### Point defects in crystals that contain silicon and their calculated maximum shift of a host atom, outward shift of the neighbours and density of states near the Fermi level

Calculations with r2SCAN in the unnamed plane-wave code supply the maximum shift of a host atom, outward shift of the neighbours and density of states near the Fermi level of the 12 point defects in crystals that contain silicon shown below.

```json
[
  {"crystal": "ThRhSi3", "crystal structure": "I4mm", "defect": "Si-on-Rh antisite, cell of 25 atoms", "max. shift of a host atom (Å)": 0.1, "mean outward shift of neighbours (Å)": 0.1, "DOS within 0.4 eV of the Fermi level (states/eV per atom)": 0.428},
  {"crystal": "NbPt2Si3", "crystal structure": "Pmc2_1", "defect": "Si vacancy (next to 4 Nb and 2 Pt), cell of 23 atoms", "max. shift of a host atom (Å)": 0.2, "mean outward shift of neighbours (Å)": 0.0, "DOS within 0.4 eV of the Fermi level (states/eV per atom)": 0.409},
  {"crystal": "ZrTiSi4", "crystal structure": "F222", "defect": "Si vacancy (next to 9 Si, 2 Ti and 3 Zr), cell of 35 atoms", "max. shift of a host atom (Å)": 0.1, "mean outward shift of neighbours (Å)": 0.0, "DOS within 0.4 eV of the Fermi level (states/eV per atom)": 0.399},
  {"crystal": "YIr2Si2", "crystal structure": "I4/mmm", "defect": "Y vacancy, cell of 24 atoms", "max. shift of a host atom (Å)": 0.0, "mean outward shift of neighbours (Å)": 0.0, "DOS within 0.4 eV of the Fermi level (states/eV per atom)": 0.313},
  {"crystal": "ThCu2Si2", "crystal structure": "I4/mmm", "defect": "Cu vacancy, cell of 24 atoms", "max. shift of a host atom (Å)": 0.1, "mean outward shift of neighbours (Å)": -0.1, "DOS within 0.4 eV of the Fermi level (states/eV per atom)": 0.273},
  {"crystal": "Ta2W3Si5Ge5", "crystal structure": "Cm", "defect": "Si vacancy (next to 3 Ge, 2 Si, 1 Ta and 4 W), cell of 44 atoms", "max. shift of a host atom (Å)": 0.2, "mean outward shift of neighbours (Å)": 0.0, "DOS within 0.4 eV of the Fermi level (states/eV per atom)": 0.250},
  {"crystal": "Pd2PtIrSi4", "crystal structure": "Pm", "defect": "Pd vacancy (next to 2 Pd, 2 Pt and 6 Si), cell of 31 atoms", "max. shift of a host atom (Å)": 0.2, "mean outward shift of neighbours (Å)": -0.1, "DOS within 0.4 eV of the Fermi level (states/eV per atom)": 0.221},
  {"crystal": "TaSi2C3", "crystal structure": "P3m1", "defect": "Ta-on-Si antisite (site 4 of 4), cell of 48 atoms", "max. shift of a host atom (Å)": 0.1, "mean outward shift of neighbours (Å)": 0.1, "DOS within 0.4 eV of the Fermi level (states/eV per atom)": 0.172},
  {"crystal": "Si3Ge7C4", "crystal structure": "R3m", "defect": "Ge vacancy (site 5 of 7), cell of 41 atoms", "max. shift of a host atom (Å)": 0.4, "mean outward shift of neighbours (Å)": -0.4, "DOS within 0.4 eV of the Fermi level (states/eV per atom)": 0.156},
  {"crystal": "TaSi5C6", "crystal structure": "P3m1", "defect": "Si-on-Ta antisite, cell of 48 atoms", "max. shift of a host atom (Å)": 0.2, "mean outward shift of neighbours (Å)": -0.2, "DOS within 0.4 eV of the Fermi level (states/eV per atom)": 0.101},
  {"crystal": "Si7Ge2SnC6", "crystal structure": "Pm", "defect": "C vacancy (site 5 of 6), cell of 31 atoms", "max. shift of a host atom (Å)": 1.3, "mean outward shift of neighbours (Å)": -0.3, "DOS within 0.4 eV of the Fermi level (states/eV per atom)": 0.098},
  {"crystal": "Si3Ge3Sn2", "crystal structure": "Pm", "defect": "Ge-on-Sn antisite (site 1 of 2), cell of 32 atoms", "max. shift of a host atom (Å)": 0.1, "mean outward shift of neighbours (Å)": -0.1, "DOS within 0.4 eV of the Fermi level (states/eV per atom)": 0.054}
]
```

Of the crystals in the table, the Si-on-Rh antisite in ThRhSi3 has the highest density of states near the Fermi level, at 0.428 states/eV per atom, and the Ge-on-Sn antisite in Si3Ge3Sn2 the lowest, at 0.054 states/eV per atom. The outward shift of the neighbours generally increases with the density of states near the Fermi level. Where the density of states near the Fermi level is higher, the outward shift of the neighbours is for the most part larger too. Compare the Si vacancy in NbPt2Si3 and the Ta-on-Si antisite in TaSi2C3: the density of states near the Fermi level is higher for the Si vacancy in NbPt2Si3 (0.409 states/eV per atom against 0.172 states/eV per atom), whereas the outward shift of the neighbours of the Si vacancy in NbPt2Si3 is smaller (0.0 Å against 0.1 Å). This does not follow the tendency. Another departure concerns the Ge vacancy in Si3Ge7C4 and the Ge-on-Sn antisite in Si3Ge3Sn2. Although the Ge vacancy in Si3Ge7C4 possesses the higher density of states near the Fermi level of the two, 0.156 states/eV per atom as opposed to 0.054 states/eV per atom, its outward shift of the neighbours of -0.4 Å is smaller than that of the Ge-on-Sn antisite in Si3Ge3Sn2, which is -0.1 Å. The mean density of states near the Fermi level is 0.132 states/eV per atom for the 4 crystals that contain carbon, as against 0.293 states/eV per atom for the rest of the table.